Values of band gap and effective hole mass in crystals that contain aluminium

Calculations with TASK, run in GPAW, provide the band gap and effective hole mass of the 8 crystals that contain aluminium below. A separate method, HSE06, supplies the relaxed crystal structures used here. The mean atomic mass does not come from the calculations. It follows from the formula.

```
crystal     structure  band gap (eV)  mean atomic mass (u)  hole mass (mₑ)
AlN         rock salt           6.61                 20.49             0.6
AlGaTeS2         P4_3           3.33                 57.69             1.9
AlAgS2           P3m1           3.13                 49.74             0.8
AlCd2AgS4       I-42m           2.75                 60.99             1.5
AlCuSe2         I-42d           2.24                 62.12             0.8
AlGaCu2Se4        I-4           1.53                 67.46             0.5
AlAuSe2         I-42d           1.30                 95.47             0.5
AlCuTe2          Ama2           0.85                 86.43             0.4
```

As a rule, the band gap is larger where the effective hole mass is larger, with some exceptions. One exception involves AlCd2AgS4 and AlN. The effective hole mass of AlCd2AgS4 (1.5 mₑ) exceeds that of AlN (0.6 mₑ), while its band gap (2.75 eV) is smaller than that of AlN (6.61 eV). The mean effective hole mass is 1.4 mₑ for the 3 crystals that contain sulfur and 0.6 mₑ for all other entries.